# Crystals of three elements: computed minimum optical phonon frequency, mean nearest-neighbour distance and electronic permittivity

The table summarizes the minimum optical phonon frequency, mean nearest-neighbour distance and electronic permittivity computed for 7 crystals of three elements, using the PBE method as implemented in VASP 6.6.1.

| crystal | min. optical phonon at Γ (cm⁻¹) | mean nearest-neighbour distance (Å) | electronic relative permittivity |
|---|---|---|---|
| LiTaO3 (cubic perovskite) | -225 | 2.145 | 5.24 |
| LaBiS3 (P3m1) | 52 | 2.836 | 9.70 |
| SnSiO4 (C222_1) | 55 | 1.693 | 2.72 |
| SrMg2Sb2 (P-3m1) | 72 | 2.995 | 10.16 |
| LaNO4 (I4_1/amd) | 94 | 1.572 | 3.81 |
| ZrTiO4 (Pc) | 136 | 1.924 | 6.08 |
| LiZnP (half-Heusler) | 223 | 2.490 | 9.99 |

The mean nearest-neighbour distances range from 1.572 Å for LaNO4 to 2.995 Å for SrMg2Sb2. Crystals with a higher electronic permittivity tend to show a larger mean nearest-neighbour distance as well. An exception is provided by LaNO4 and SnSiO4: LaNO4 has the higher electronic permittivity (3.81 against 2.72), yet its mean nearest-neighbour distance is smaller (1.572 Å against 1.693 Å). Phonon frequencies are listed in the table, with imaginary frequencies given as negative numbers. Where such values occur, the structure is not stable in this form.